## Crystals of space group I-42m that contain oxygen: calculated minimum direct gaps

In a series of VASP calculations with r2SCAN+rVV10, the minimum direct gaps were determined for 17 crystals of space group I-42m that contain oxygen, and the table summarizes the outcome. Before these calculations, the crystal structures had been relaxed with r2SCAN. The mean atomic mass in the table is not a result of the calculations but follows directly from the chemical formula.

| crystal | minimum direct gap (eV) | mean atomic mass (u) |
|---|---|---|
| CaLi2SiO4 | 6.7 | 18.25 |
| Na2CaSiO4 | 5.2 | 22.27 |
| SrCaHf2O6 | 4.8 | 58.07 |
| BaCaHf2O6 | 4.7 | 63.04 |
| ZrHf2SnO8 | 4.5 | 57.91 |
| SrCaZr2O6 | 4.3 | 40.61 |
| K2CaSiO4 | 4.3 | 26.29 |
| KLaZr2O6 | 4.2 | 45.64 |
| CaHf2PbO6 | 3.9 | 70.03 |
| SrHfAl2O6 | 3.7 | 41.61 |
| HfSn3O8 | 2.6 | 55.22 |
| SrCaTi2O6 | 2.6 | 31.94 |
| SrSn2PbO6 | 2.6 | 62.82 |
| KLaSn2O6 | 2.4 | 51.14 |
| SrTi2PbO6 | 2.3 | 48.65 |
| SrTiAl2O6 | 1.9 | 28.54 |
| CaAg2SiO4 | 1.4 | 43.49 |

The calculated minimum direct gap reaches its largest value for CaLi2SiO4, namely 6.7 eV, and its smallest for CaAg2SiO4, namely 1.4 eV. Sorting the crystals by minimum direct gap does not bring their mean atomic mass into any recognizable order. For the 3 crystals that contain titanium, the mean minimum direct gap is 2.3 eV, and for all other crystals in the table it is 4.0 eV.

Whether every one of these crystals can be made is not something these calculations reveal, and some of them exist only on paper.